Density of states near the Fermi level and outward shift of the neighbours of niobium vacancies in crystals that contain niobium

The density of states near the Fermi level and outward shift of the neighbours were calculated for 10 niobium vacancies in crystals that contain niobium. The method is PBEsol. The program is the unnamed code.

```
crystal    crystal structure                                       defect  DOS within 0.4 eV of the Fermi level (states/eV per atom)  mean outward shift of neighbours (Å)
NbVC2                  P-6m2                 Nb vacancy, cell of 35 atoms                                                       0.68                                  0.13
NbMoN2                 P-6m2                 Nb vacancy, cell of 47 atoms                                                       0.46                                  0.07
ZrHf2NbN4               Cmmm                 Nb vacancy, cell of 31 atoms                                                       0.29                                  0.05
TiNbC                   P3m1                 Nb vacancy, cell of 26 atoms                                                       0.83                                  0.05
TaNb2C3                 P2/m   Nb vacancy (site 3 of 3), cell of 23 atoms                                                       0.31                                  0.03
NbW3                  P4/mmm                 Nb vacancy, cell of 31 atoms                                                       0.56                                 -0.04
Nb5W2                 I4/mmm   Nb vacancy (site 1 of 3), cell of 34 atoms                                                       0.95                                 -0.07
TaNbW2                  P2/m                 Nb vacancy, cell of 31 atoms                                                       0.70                                 -0.08
Ta6Nb                    R-3                 Nb vacancy, cell of 34 atoms                                                       1.29                                 -0.13
Ta7Nb9                 Pm-3m  Nb vacancy (next to 8 Nb), cell of 31 atoms                                                       1.22                                 -0.15
```

The largest value of the outward shift of the neighbours is 0.13 Å, for the Nb vacancy in NbVC2. The smallest is -0.15 Å, for the Nb vacancy in Ta7Nb9. The density of states near the Fermi level and the outward shift of the neighbours tend to move in opposite directions. A higher density of states near the Fermi level mostly goes with a smaller outward shift of the neighbours.

The tendency does not hold for the Nb vacancy in NbVC2 and the Nb vacancy in TaNb2C3. The density of states near the Fermi level of the Nb vacancy in NbVC2 is higher (0.68 states/eV per atom, against 0.31 states/eV per atom for the Nb vacancy in TaNb2C3). Its outward shift of the neighbours is larger (0.13 Å, against 0.03 Å). Split the table into the 3 crystals that contain carbon and the rest. The mean outward shift of the neighbours is 0.07 Å for the first group and -0.05 Å for the second.